Calculated net spin moment per atom and formation energy for crystals of space group C2/m

This entry lists 8 crystals of space group C2/m together with their net spin moment per atom and formation energy, which I obtained from PBEsol calculations in GPAW. The mean atomic mass is not a result of the calculations. It follows directly from the formula.

<table>
<tr><th>crystal</th><th>mean atomic mass (u)</th><th>net moment per atom (μB)</th><th>formation energy (eV/atom)</th></tr>
<tr><td>FeRh2S4</td><td>55.70</td><td>0.000</td><td>-0.485</td></tr>
<tr><td>Zr2TiNbO8</td><td>37.60</td><td>0.055</td><td>-3.130</td></tr>
<tr><td>VMnInB2</td><td>48.46</td><td>0.074</td><td>-0.306</td></tr>
<tr><td>Na2CeYSe4</td><td>73.86</td><td>0.125</td><td>-1.625</td></tr>
<tr><td>Ca2HfRuO6</td><td>45.57</td><td>0.200</td><td>-2.615</td></tr>
<tr><td>Sr2RuBiO6</td><td>58.13</td><td>0.297</td><td>-1.875</td></tr>
<tr><td>CoNi2Pt3</td><td>126.93</td><td>0.697</td><td>-0.033</td></tr>
<tr><td>Co5Pd2</td><td>72.50</td><td>1.310</td><td>0.063</td></tr>
</table>

In this set the formation energy is lowest for Zr2TiNbO8 (-3.130 eV/atom) and highest for Co5Pd2 (0.063 eV/atom). Crystals with a higher formation energy mostly have a higher mean atomic mass as well, though not without exceptions. Compare VMnInB2 with Na2CeYSe4: the first has the higher formation energy (-0.306 eV/atom against -1.625 eV/atom) and still the lower mean atomic mass (48.46 u against 73.86 u). I get a mean formation energy of -2.540 eV/atom for the 3 crystals that contain oxygen and -0.477 eV/atom for the remaining ones.